# Effective electron mass and band gap of crystals that contain aluminium

Using Quantum ESPRESSO with WC, we obtained the effective electron mass and band gap of 14 crystals that contain aluminium, listed in the table below. The crystal structures had been relaxed with PBE before these calculations.

```
crystal,electron mass (mₑ),band gap (eV)
Al4SbP3 (Amm2),0.30,0.338
AlIn2AsP2 (P3m1),0.04,0.398
Al4SbAs2P (Pm),0.15,0.668
Al2SbAs (Pmc2_1),0.12,0.775
AlInCdO4 (R3m),0.20,0.819
Al2SbAs (P-4m2),0.09,1.029
AlGa2AsP2 (P3m1),0.09,1.066
Y2Al3BN6 (P3m1),0.24,1.137
Sc2Al3BN6 (P3m1),0.69,2.180
La2ScAlO6 (P4/mmm),0.55,2.876
Sc2AlInO6 (Cm),0.40,3.032
HfAl2PbO6 (Imm2),1.12,3.072
AlGaBN3 (P3m1),0.36,3.104
Al2O3 (C2/m),0.36,4.308
```

The band gap and the effective electron mass tend to move together. Where the band gap is larger, the effective electron mass is mostly larger too. An exception appears between AlGa2AsP2 (band gap 1.066 eV, effective electron mass 0.09 mₑ) and Al4SbP3 (band gap 0.338 eV, effective electron mass 0.30 mₑ). The band gap is larger for AlGa2AsP2, but its effective electron mass is smaller. The mean effective electron mass is 0.10 mₑ for the 5 crystals that contain arsenic and 0.47 mₑ for the remaining ones. Of all entries, HfAl2PbO6 has the largest effective electron mass, 1.12 mₑ, and AlIn2AsP2 the smallest, 0.04 mₑ.